## Films with (100) faces: calculated minimum direct gap, ionisation energy, electron affinity and surface energy

I calculated the minimum direct gap, ionisation energy, electron affinity and surface energy of 8 films with (100) faces with r2SCAN in the unnamed code and list the results in the table below.

| crystal | crystal structure | film | minimum direct gap (eV) | ionisation energy (eV) | electron affinity (eV) | surface energy (J/m²) |
|---|---|---|---|---|---|---|
| HfO2(100) | P4_2/nmc | 9.0 Å | 3.833 | 5.29 | 1.6 | 1.7 |
| SrCu2SiS4(100) | I-42m | 9.2 Å | 1.651 | 5.02 | 3.4 | 0.4 |
| GaAlN2(100) | P-4m2 | 4.7 Å | 1.944 | 5.48 | 3.7 | 2.4 |
| LaTaSi2O8(100) | I-4m2 | 10.3 Å | 3.500 | 7.17 | 3.8 | 0.5 |
| Al5As2P3(100) | Imm2 | 7.9 Å | 1.764 | 5.87 | 4.2 | 0.9 |
| In2BAs3(100) | Imm2 | 5.9 Å | 0.704 | 5.05 | 4.4 | 0.5 |
| HgSO4(100) | Pmn2_1 | 16.4 Å | 2.359 | 7.84 | 5.9 | 0.4 |
| WO3(100) | P4/ncc | 10.5 Å | 1.837 | 8.97 | 7.1 | 0.9 |

- I observe a tendency for the electron affinity to increase along with the ionisation energy, with some exceptions.
- An exception: GaAlN2(100) has a higher ionisation energy than In2BAs3(100) (5.48 eV against 5.05 eV), yet its electron affinity of 3.7 eV is smaller than the 4.4 eV of In2BAs3(100).
- Of all entries, WO3(100) has the largest electron affinity (7.1 eV) and HfO2(100) the smallest (1.6 eV).